The band gaps of 8 crystals that contain thallium were calculated with rSCAN in VASP 6.6.1 and are tabulated below. The crystal structures were relaxed beforehand with PBEsol. Mean atomic masses derive from the formulas, not from the calculations.

| crystal | mean atomic mass (u) | band gap (eV) |
|---|---|---|
| MgTlCl3 (P6_3/mmc) | 67.0 | 4.93 |
| V2InTlO6 (R3) | 51.7 | 2.48 |
| NbTlF8 (Amm2) | 44.9 | 2.27 |
| Tl2SiSe3 (P-1) | 112.3 | 1.68 |
| Tl2SnPbI6 (P4/mmm) | 149.6 | 0.66 |
| TlBiS2 (R-3m) | 119.4 | 0.44 |
| PrTl2Cd (Heusler) | 165.5 | 0.00 |
| Ga3Tl5 (C2/m) | 153.9 | 0.00 |

Crystals with a higher mean atomic mass generally have a smaller band gap. MgTlCl3 departs from this: its mean atomic mass is higher than that of NbTlF8 (67.0 u against 44.9 u), yet its band gap is larger (4.93 eV against 2.27 eV).